## Point defects in crystals that contain carbon compared by change in volume per atom and density of states near the Fermi level

Below are the change in volume per atom and density of states near the Fermi level of 6 point defects in crystals that contain carbon. They come from PBEsol calculations in Quantum ESPRESSO.

| crystal | crystal structure | defect | change in volume (%) | DOS within 0.4 eV of the Fermi level (states/eV per atom) |
|---|---|---|---|---|
| TaVC2 | R-3m | Mo-doped, cell of 28 atoms | -0.5 | 0.416 |
| Nb2PC | P6_3/mmc | 25% As | 1.4 | 0.340 |
| Sc2BC2 | I4/mmm | Zr-doped, cell of 25 atoms | 0.1 | 0.338 |
| ZrTa4C5 | R-3m | 20% B | 1.7 | 0.299 |
| Zr2Hf2WC5 | R-3m | 20% N | -1.4 | 0.264 |
| Zr2CN | P4/mmm | Hf-doped, cell of 32 atoms | -0.2 | 0.238 |

The change in volume per atom does not follow the density of states near the Fermi level in any clear way here. For the 3 crystals that contain zirconium, the density of states near the Fermi level averages 0.267 states/eV per atom. The remaining crystals average 0.365 states/eV per atom.